# Reading a table of single layers: minimum direct gap, electron affinity and ionisation energy

Here 10 single layers are set out with their minimum direct gap, electron affinity and ionisation energy. None of these figures is measured: each was computed with r2SCAN+rVV10 in VASP 6.6.1. It should be borne in mind that the atomic positions and cell shapes come from a prior relaxation with rVV10.

```
crystal      minimum direct gap (eV)  electron affinity (eV)  ionisation energy (eV)
PtGeSe2S2                       1.55                   4.938                    6.27
GaAsP2Se6                       1.32                   4.300                    5.37
In2SiS3                         2.62                   2.744                    5.36
WSe2                            1.61                   3.721                    5.33
PbAs2Te2Se2                     1.11                   4.441                    5.25
SnSb2Te4                        0.87                   4.310                    5.13
MoTe2                           1.10                   3.944                    5.05
WTe2                            1.10                   3.752                    4.86
GeSe                            1.40                   3.438                    4.84
HfIn2Se3                        0.79                   3.692                    4.38
```

As a general tendency, where the ionisation energy is higher, the minimum direct gap is larger too. This does not hold for every pair. Although the ionisation energy of SnSb2Te4 (5.13 eV) is higher than that of GeSe (4.84 eV), the minimum direct gap of SnSb2Te4 is smaller: 0.87 eV against 1.40 eV. A further case runs against the trend. For PtGeSe2S2 the ionisation energy is 6.27 eV and for In2SiS3 it is 5.36 eV, so PtGeSe2S2 has the higher ionisation energy. Even so, the minimum direct gap of PtGeSe2S2, 1.55 eV, is smaller than the 2.62 eV of In2SiS3. With ionisation energies of 5.37 eV and 5.36 eV, GaAsP2Se6 and In2SiS3 are close in ionisation energy. Their minimum direct gaps, however, are 1.32 eV and 2.62 eV respectively. Looking down the ionisation energy column, the values run from 4.38 eV for HfIn2Se3 up to 6.27 eV for PtGeSe2S2.